**Calculated density and lattice parameter a for crystals with the fcc structure**

Values of density and lattice parameter a for 7 crystals with the fcc structure. They were calculated in VASP with revPBE.

| crystal | density (g/cm³) | a (Å) |
|---|---|---|
| Rb | 1.4 | 7.365 |
| La | 6.0 | 5.372 |
| Cd | 7.7 | 4.584 |
| As | 6.3 | 4.282 |
| Ti | 4.5 | 4.138 |
| W | 18.4 | 4.053 |
| Re | 20.5 | 3.923 |

Rb has the largest lattice parameter a in the table, 7.365 Å. Re has the smallest lattice parameter a, 3.923 Å. The lattice parameter a mostly runs against the density. A higher density tends to mean a smaller lattice parameter a. Cd goes against this: its density is higher than that of Ti (7.7 g/cm³ against 4.5 g/cm³), yet its lattice parameter a is larger (4.584 Å against 4.138 Å).